# Crystals that contain germanium: elastic constant C13, density and maximum zone-centre phonon frequency without LO shift

The elastic constant C13, density and maximum zone-centre phonon frequency without LO shift shown here were obtained from PET-OMat-S calculations in UPET for 9 crystals that contain germanium.

```
crystal     structure  C13 (GPa)  density (g/cm³)  max. phonon at Γ, no LO shift (cm⁻¹)
Si11Ge             R3      31.93              2.6                                   500
KSrAl7Ge         P4mm      33.93              2.9                                   346
Si5GeC4           R3m      15.96              3.4                                   864
LiYGe          P6_3mc      32.11              4.6                                   449
SiGeSn3           R3m      20.13              5.0                                   350
FeCuGe2O6          R3      85.32              5.8                                   638
LaCd2Ge2        P-3m1      37.65              6.7                                   169
MnZnGe         P4/nmm      60.25              7.2                                   267
Co2Pd2SiGe      P-6m2      99.09              9.0                                   313
```

Crystals with a higher density tended to have a higher elastic constant C13 as well. This did not hold for SiGeSn3 and KSrAl7Ge. The density of SiGeSn3 was higher, 5.0 g/cm³ against 2.9 g/cm³, yet its elastic constant C13 was lower, 20.13 GPa against 33.93 GPa. Another exception was Si5GeC4 compared with Si11Ge. With 3.4 g/cm³, Si5GeC4 had the higher density (against 2.6 g/cm³ for Si11Ge), yet we obtained a lower elastic constant C13 for Si5GeC4, 15.96 GPa against 31.93 GPa. Co2Pd2SiGe came out with the highest elastic constant C13, 99.09 GPa, and Si5GeC4 with the lowest elastic constant C13, 15.96 GPa.